The minimum direct gaps of 13 crystals of space group Cm were calculated with VASP at the mBJ level and are collected in the table. All structures were relaxed with PBEsol before these calculations. The mean atomic mass is not a calculated result but follows from the formula.

```
crystal      minimum direct gap (eV)  mean atomic mass (u)
MgPb3Se2S2                       1.8                108.50
AlGa3In2As6                      1.2                 76.28
Sn4Se3S5                         1.2                 72.67
AlGa4InAs6                       1.4                 72.52
BaZr2PbO6                        4.6                 62.30
Ga6SbAsP4                        1.7                 61.58
AlGa3In2P6                       2.1                 54.30
Sc2GaIn3N6                       2.5                 49.01
Zn2CdO3                          1.9                 48.53
AlGa3In2N6                       2.1                 45.82
AlGa5N6                          3.4                 38.30
Al3InN4                          3.2                 31.47
Sc2Al3GaN6                       2.7                 27.05
```

Averaged over the 3 crystals that contain arsenic, the minimum direct gap is 1.4 eV. For the others it is 2.5 eV. On the whole, the mean atomic mass is lower where the minimum direct gap is larger. Compare BaZr2PbO6 and AlGa3In2N6: 4.6 eV against 2.1 eV for the minimum direct gap, but 62.30 u against 45.82 u for the mean atomic mass, so the mean atomic mass of BaZr2PbO6 is higher despite its larger minimum direct gap.